### Table of minimum direct gap, mean nearest-neighbour distance and electron affinity: films that contain aluminium

Calculated with PBEsol in VASP, the minimum direct gap, mean nearest-neighbour distance and electron affinity of 15 films that contain aluminium are collected in the table below.

| crystal | crystal structure | film | minimum direct gap (eV) | mean nearest-neighbour distance (Å) | electron affinity (eV) |
|---|---|---|---|---|---|
| AlSb(110) | zinc blende | 15.2 Å | 1.157 | 2.6605 | 4.4 |
| AlGa2In2As5(100) | Imm2 | 4.1 Å | 1.286 | 2.4493 | 3.8 |
| Al4SbAs2P(11-20) | R3m | 10.2 Å | 0.770 | 2.4357 | 4.6 |
| AlAs(001) | Pa-3 | 10.4 Å | 1.375 | 2.4152 | 4.2 |
| AlAgSe2(110) | I-42d | 6.3 Å | 1.393 | 2.4058 | 4.6 |
| AlGa2AsP2(010) | Imm2 | 5.9 Å | 0.591 | 2.3661 | 5.1 |
| Al2GaAsP2(11-20) | P3m1 | 7.8 Å | 1.397 | 2.3542 | 4.3 |
| AlGa2InP4(010) | Cm | 5.9 Å | 1.110 | 2.3532 | 4.5 |
| Al3Ga2AsP4(11-20) | R3m | 7.8 Å | 1.415 | 2.3441 | 4.4 |
| Al2Ga3P5(11-20) | R3m | 7.7 Å | 1.494 | 2.3324 | 4.4 |
| GaAlN2(100) | Pca2_1 | 13.6 Å | 2.329 | 1.8634 | 3.5 |
| AlN(11-20) | wurtzite | 9.4 Å | 3.011 | 1.8444 | 2.9 |
| Al2O3(0001) | R-3c | 10.8 Å | 4.848 | 1.8083 | 1.7 |
| Al2Ge2O7(001) | C2/c | 9.1 Å | 3.449 | 1.7478 | 4.6 |
| AlBN2(11-20) | P3m1 | 10.0 Å | 2.678 | 1.5986 | 2.5 |

Of all entries, AlSb(110) reaches the largest mean nearest-neighbour distance (2.6605 Å) and AlBN2(11-20) the smallest (1.5986 Å). As the minimum direct gap increases, the mean nearest-neighbour distance mostly decreases. AlGa2In2As5(100) and AlGa2AsP2(010) run against this tendency: AlGa2In2As5(100) has the larger minimum direct gap (1.286 eV against 0.591 eV), yet its mean nearest-neighbour distance is larger, 2.4493 Å against 2.3661 Å.